**Comparison of crystals of three elements by Poisson's ratio, density and longitudinal speed of sound**

Calculated values of Poisson's ratio, density and longitudinal speed of sound for 16 crystals of three elements are collected in the table. All calculations used PBEsol and were run in the unnamed code.

<table>
<tr><th>crystal</th><th>structure</th><th>Poisson's ratio</th><th>density (g/cm³)</th><th>longitudinal speed of sound (km/s)</th></tr>
<tr><td>ThZr2O6</td><td>P-31m</td><td>0.32</td><td>6.70</td><td>6.24</td></tr>
<tr><td>Ga2HgTe4</td><td>I-42m</td><td>0.29</td><td>6.51</td><td>2.91</td></tr>
<tr><td>BeSO4</td><td>I-4</td><td>0.11</td><td>2.45</td><td>5.58</td></tr>
<tr><td>ZrNi6Si4</td><td>P-6m2</td><td>0.31</td><td>7.02</td><td>6.77</td></tr>
<tr><td>Al4AsP3</td><td>Cm</td><td>0.27</td><td>2.72</td><td>7.22</td></tr>
<tr><td>Al2CdTe4</td><td>P-42m</td><td>0.29</td><td>5.07</td><td>3.31</td></tr>
<tr><td>Ta3VC4</td><td>Cmmm</td><td>0.22</td><td>12.73</td><td>7.08</td></tr>
<tr><td>AlInS2</td><td>C2/c</td><td>0.30</td><td>3.67</td><td>3.23</td></tr>
<tr><td>AgAuSn2</td><td>P-3m1</td><td>0.37</td><td>9.98</td><td>3.30</td></tr>
<tr><td>In3NiCu</td><td>P3m1</td><td>0.31</td><td>8.64</td><td>4.21</td></tr>
<tr><td>Ge2SnC3</td><td>Imm2</td><td>0.20</td><td>6.32</td><td>7.24</td></tr>
<tr><td>AlGaBi2</td><td>R3m</td><td>0.28</td><td>6.70</td><td>3.26</td></tr>
<tr><td>AlIn2Sb3</td><td>C222_1</td><td>0.28</td><td>5.27</td><td>3.83</td></tr>
<tr><td>NbW2Si6</td><td>C222</td><td>0.20</td><td>8.52</td><td>7.15</td></tr>
<tr><td>Al3PN2</td><td>P3m1</td><td>0.31</td><td>2.94</td><td>8.28</td></tr>
<tr><td>Y3AlN4</td><td>Pm</td><td>0.36</td><td>4.73</td><td>6.25</td></tr>
</table>

Between the Poisson's ratio and the density of these crystals there is no clear connection. Of the crystals listed, 7 contain aluminium. Their density averages 4.44 g/cm³, that of the others 7.65 g/cm³.